## Effective electron mass and minimum direct gap across crystals of two elements

The table below collects the effective electron mass and minimum direct gap for 11 crystals of two elements, computed with rev-vdW-DF2 in CP2K 2026.2. The mean atomic mass column isn't a calculated result, since it simply follows from the formula.

| crystal | structure | electron mass (mₑ) | minimum direct gap (eV) | mean atomic mass (u) |
|---|---|---|---|---|
| SrSe | rock salt | 0.4 | 2.674 | 83 |
| SeBr | Aea2 | 0.7 | 1.289 | 79 |
| Rb2O | antifluorite | 0.4 | 2.027 | 62 |
| CaSe | rock salt | 0.4 | 2.908 | 60 |
| Sn3N4 | I-43d | 0.2 | 0.399 | 59 |
| CdF2 | fluorite | 0.4 | 3.378 | 50 |
| SrF2 | fluorite | 0.5 | 6.728 | 42 |
| GeF2 | P2_12_12_1 | 1.2 | 4.431 | 37 |
| CaO | rock salt | 0.6 | 4.070 | 28 |
| LiCl | I4/mmm | 0.5 | 5.557 | 21 |
| SiO2 | Cc | 0.5 | 5.430 | 20 |

Nothing in the table has a minimum direct gap above that of SrF2, 6.728 eV, or below that of Sn3N4, 0.399 eV. There's a trend here: go to a higher mean atomic mass and the minimum direct gap tends to be smaller. One exception is SrSe against Sn3N4: SrSe has the higher mean atomic mass (83 u against 59 u), yet its minimum direct gap is larger, 2.674 eV against 0.399 eV. If we take just the 3 crystals that contain fluorine, their minimum direct gap averages 4.846 eV, against 3.044 eV for the other crystals.